Calculated band gap on the k-point mesh and net spin moment per atom of crystals of four elements

Below are calculated values of band gap on the k-point mesh and net spin moment per atom for 10 crystals of four elements. The calculations used r2SCAN in VASP 6.6.1. All calculations start from structures that had been relaxed with PBE+U. Zero stands for any gap under 0.1 eV. The column of mean atomic mass comes from the formula, not from the calculations.

```
crystal      structure  gap on the k-point mesh (eV)  net moment per atom (μB)  mean atomic mass (u)
LiMn4TlO10          Pm                          0.13                       0.8                 36.94
CrTl2CoF7         Imma                          0.66                       0.3                 59.33
LiVSnF6           P312                          0.92                       0.2                 32.29
Mg2Co2Ir2O9      P-3c1                          0.00                       0.1                 46.33
RbAl8Ni3O17        R3m                          0.00                       0.1                 25.84
CaLa2VO6           R-3                          0.68                       0.1                 46.48
Cd2NiWO6           R-3                          2.29                       0.0                 56.33
SrCrCoF7            C2                          1.85                       0.0                 33.15
CoNi2SbO6           R3                          1.09                       0.0                 39.41
Cs2MnP2O7           Cc                          3.12                       0.0                 41.22
```

- The band gap on the k-point mesh tends to fall as the net spin moment per atom rises. Some crystals do not follow this.
- CrTl2CoF7 has a larger net spin moment per atom than Mg2Co2Ir2O9, at 0.3 μB against 0.1 μB. Yet its band gap on the k-point mesh is larger, at 0.66 eV against 0.00 eV.
- LiVSnF6 too goes against the tendency when set beside RbAl8Ni3O17. It has the larger net spin moment per atom of the two, 0.2 μB compared with 0.1 μB for RbAl8Ni3O17. Its band gap on the k-point mesh, 0.92 eV, is larger than the 0.00 eV found for RbAl8Ni3O17.